The table lists 10 films with (110) faces with their electron affinity and ionisation energy. We calculated these values with PBEsol, using VASP 6.6.1. The geometries come from an earlier relaxation with PBE.

```
crystal          crystal structure              film  electron affinity (eV)  ionisation energy (eV)
C(110)                     diamond   8.8 Å, H-capped                   0.965                   3.116
TiC(110)               zinc blende             8.4 Å                   3.414                   3.489
Sc2InN3(110)                I4/mmm             9.2 Å                   3.088                   4.144
SiC(110)               zinc blende  15.5 Å, H-capped                   3.467                   5.032
ScAlN2(110)                 P4/mmm             6.5 Å                   2.492                   3.690
TiNiSi(110)           half-Heusler             9.9 Å                   4.164                   4.187
BAs(110)               zinc blende            20.4 Å                   4.860                   5.095
Sb4Te3Se3(110)                C2/m             7.0 Å                   4.244                   5.048
SiO2(110)                      I-4             6.3 Å                   4.736                   8.160
Na2LiGaAs2(110)               Cmce            13.9 Å                   3.479                   4.156
```

In most cases, the crystals with a larger electron affinity also have a higher ionisation energy. Compare TiC(110) with Sc2InN3(110). The electron affinity is larger for TiC(110) (3.414 eV against 3.088 eV). The ionisation energy is lower for TiC(110) (3.489 eV against 4.144 eV). At 4.860 eV, BAs(110) shows the largest electron affinity of the set. C(110) shows the smallest, with 0.965 eV.